## Crystals of space group P-4m2: minimum direct gap and effective electron mass

The table lists minimum direct gap and effective electron mass for 10 crystals of space group P-4m2, calculated with GLLB-SC in GPAW. Structures: relaxed with PBE prior to these calculations. Mean atomic mass: from the formula, not from the calculations.

| crystal | minimum direct gap (eV) | mean atomic mass (u) | electron mass (mₑ) |
|---|---|---|---|
| Al2Ga4Sb3P3 | 0.732 | 65.9 | 0.09 |
| Zn2TeS | 1.694 | 72.6 | 0.14 |
| Si5Ge6Sn | 0.616 | 57.9 | 0.30 |
| GeSiC2 | 2.908 | 31.2 | 0.31 |
| MgZnO2 | 4.195 | 30.4 | 0.35 |
| Zr2HfGeO8 | 2.528 | 46.8 | 0.46 |
| ZrHfSe4 | 1.121 | 97.6 | 0.49 |
| ZrHfS4 | 2.006 | 66.3 | 0.53 |
| Si3GeO8 | 8.193 | 23.7 | 0.66 |
| ZrHfO4 | 7.465 | 55.6 | 1.14 |

The table shows a tendency toward a larger effective electron mass in crystals with a larger minimum direct gap. Against the tendency: minimum direct gap 2.908 eV for GeSiC2 and 1.121 eV for ZrHfSe4, effective electron mass 0.31 mₑ and 0.49 mₑ. The effective electron mass of GeSiC2 is thus smaller despite its larger minimum direct gap. The series ZrHfO4 1.14 mₑ, ZrHfS4 0.53 mₑ, ZrHfSe4 0.49 mₑ replaces one element by the next below it in its group. The effective electron mass falls at each step.